For 8 crystals of two elements, the table gives the density of states near the Fermi level and degree of spin polarisation near the Fermi level as calculated with PW91. The calculations were run in FLEUR. Before these calculations, the structures had been relaxed with a different method, PBE. The mean atomic mass in the table is not a result of the calculations. It follows directly from the chemical formula.

```
crystal            mean atomic mass (u)  DOS within 0.2 eV of the Fermi level (states/eV per atom)  degree of spin polarisation (%)
Co2Ag (CdI2 type)                 75.25                                                      0.679                               53
Co3W (P6_3/mmc)                   90.16                                                      0.708                               14
FeCo2 (CdI2 type)                 57.90                                                      0.982                               64
FeSi (P6/mmm)                     41.97                                                      0.709                               62
MnNi (CsCl type)                  56.82                                                      0.770                               63
Ni3Pd (Cmmm)                      70.62                                                      1.653                               80
FeNi3 (C2/m)                      57.98                                                      1.210                               73
CoPd (WC type)                    82.68                                                      1.059                               74
```

As a general tendency, the density of states near the Fermi level and the degree of spin polarisation near the Fermi level rise together: crystals whose density of states near the Fermi level is higher usually have a higher degree of spin polarisation near the Fermi level. Co2Ag and Co3W are one counterexample. The density of states near the Fermi level of Co3W (0.708 states/eV per atom) is higher than that of Co2Ag (0.679 states/eV per atom), but the degree of spin polarisation near the Fermi level of Co3W (14 %) is lower than that of Co2Ag (53 %). If only the 3 crystals that contain nickel are considered, the mean degree of spin polarisation near the Fermi level is 72 %. The remaining crystals give a mean of 53 %.